### Table of mean nearest-neighbour distance and density of states near the Fermi level for crystals that contain cobalt

For 12 crystals that contain cobalt, we calculated the mean nearest-neighbour distance and density of states near the Fermi level with revPBE, using GPAW 26.7.0, and collect the results in the following table. Unlike the other columns, the mean atomic mass does not come from the calculations but simply from the formula.

| crystal | mean nearest-neighbour distance (Å) | DOS within 0.2 eV of the Fermi level (states/eV per atom) | mean atomic mass (u) |
|---|---|---|---|
| CoNi2Si6 (I4/mmm) | 2.3390 | 0.168 | 38.31 |
| CoPt2Si6 (I4/mmm) | 2.4302 | 0.178 | 68.62 |
| Co2NiSi6 (I4/mmm) | 2.3283 | 0.263 | 38.34 |
| Co2PtSi6 (I4/mmm) | 2.3521 | 0.286 | 53.50 |
| HfCo2Si2 (I4/mmm) | 2.3845 | 0.539 | 70.51 |
| FeCo (CsCl type) | 2.4862 | 0.657 | 57.39 |
| CoSi (CsCl type) | 2.4305 | 0.779 | 43.51 |
| CoSi (rock salt) | 2.3484 | 0.785 | 43.51 |
| LaCo2Si2 (I4/mmm) | 2.4844 | 0.818 | 62.59 |
| TiCo (CsCl type) | 2.6031 | 0.818 | 53.40 |
| CoNi2Sn (F-43m) | 2.5887 | 1.467 | 73.76 |
| TiNbCo4 (F-43m) | 2.5088 | 1.472 | 62.75 |

The density of states near the Fermi level is highest for TiNbCo4 (1.472 states/eV per atom) and lowest for CoNi2Si6 (0.168 states/eV per atom). In most cases, a higher density of states near the Fermi level goes together with a larger mean nearest-neighbour distance. A comparison of CoSi (rock salt) with CoPt2Si6 runs against this tendency: CoSi (rock salt) has a higher density of states near the Fermi level (0.785 states/eV per atom against 0.178 states/eV per atom), and yet its mean nearest-neighbour distance, 2.3484 Å, is smaller than the 2.4302 Å of CoPt2Si6. Averaged over the 8 crystals that contain silicon, the density of states near the Fermi level is 0.477 states/eV per atom. For the others, the mean is 1.103 states/eV per atom.